# Band gap, ionisation energy and electron affinity computed for a set of films with (11-20) faces

For this entry we calculated the band gap, ionisation energy and electron affinity of 13 films with (11-20) faces, using optB88-vdW as implemented in CP2K. The crystal structures were relaxed beforehand with PBEsol, not with the method used for these values.

```
crystal             crystal structure                    film  band gap (eV)  ionisation energy (eV)  electron affinity (eV)
KLuF4(11-20)                     R-3m                   7.7 Å           5.87                     7.4                    1.56
LiNbO3(11-20)                     R3c                  10.3 Å           3.16                     7.2                    4.05
AlBN2(11-20)                        –  7 Å, Al at the surface           2.45                     5.2                    2.76
Ga2PN(11-20)                      R3m                   3.5 Å           2.37                     5.9                    3.55
Sc2Al3B5N10(11-20)                  –  7 Å, Sc at the surface           1.91                     3.6                    1.68
AlTlAsP(11-20)                   P3m1                   4.1 Å           1.79                     5.8                    4.06
Ga5As4P(11-20)                    R3m                   4.0 Å           1.57                     5.4                    3.82
Ga3In2As5(11-20)                  R3m                   4.1 Å           1.51                     5.2                    3.65
HfTeO(11-20)                     P3m1                   8.8 Å           1.12                     5.6                    4.50
SiGe2Sn(11-20)                    R3m         8.2 Å, H-capped           1.11                     4.4                    3.33
GaInS3(11-20)                     R3c                   9.5 Å           1.00                     6.7                    5.67
Al2SbAs(11-20)                    R3m                  10.5 Å           0.61                     5.2                    4.60
Al2GaP3(11-20)                   P3m1                   5.8 Å           0.50                     5.7                    5.19
```

The largest band gap belongs to KLuF4(11-20), with 5.87 eV, and the smallest band gap to Al2GaP3(11-20), with 0.50 eV. There is a rough trend in the table: a larger band gap mostly comes with a smaller electron affinity.

For LiNbO3(11-20) and SiGe2Sn(11-20) the rule breaks down. The band gap is 3.16 eV for LiNbO3(11-20) and 1.11 eV for SiGe2Sn(11-20), while the electron affinity is 4.05 eV for LiNbO3(11-20) and 3.33 eV for SiGe2Sn(11-20), so the electron affinity of LiNbO3(11-20) is larger. AlTlAsP(11-20) and Ga3In2As5(11-20) are another exception: AlTlAsP(11-20) has the larger band gap (1.79 eV against 1.51 eV), yet its electron affinity is larger (4.06 eV against 3.65 eV).